## The formation energy and band gap of crystals of space group P2/m that contain arsenic

Quantum ESPRESSO 7.5 was used with PBEsol to calculate the formation energy and band gap of 7 crystals of space group P2/m that contain arsenic. The table gives the results.

| crystal | formation energy (eV/atom) | band gap (eV) |
|---|---|---|
| Ga3SbAs2 | 0.00 | 0.000 |
| BaNiPdAs2 | -0.70 | 0.000 |
| Mo2AsPO | -0.54 | 0.000 |
| RbMg4ScAs4 | -0.67 | 0.387 |
| RbYMg4As4 | -0.76 | 0.705 |
| RbLaMg4As4 | -0.80 | 0.926 |
| BaCaMg4As4 | -0.93 | 1.033 |

Ga3SbAs2 has the highest formation energy in the table, at 0.00 eV/atom. BaCaMg4As4 has the lowest, at -0.93 eV/atom. In most pairs of crystals, the one with the higher formation energy has the smaller band gap. Check RbMg4ScAs4 and BaNiPdAs2 for yourself. RbMg4ScAs4 has the higher formation energy (-0.67 eV/atom, against -0.70 eV/atom for BaNiPdAs2), yet its band gap (0.387 eV) is larger than that of BaNiPdAs2 (0.000 eV). Averaged over the 4 crystals that contain magnesium, the formation energy is -0.79 eV/atom. Averaged over the others, it is -0.41 eV/atom.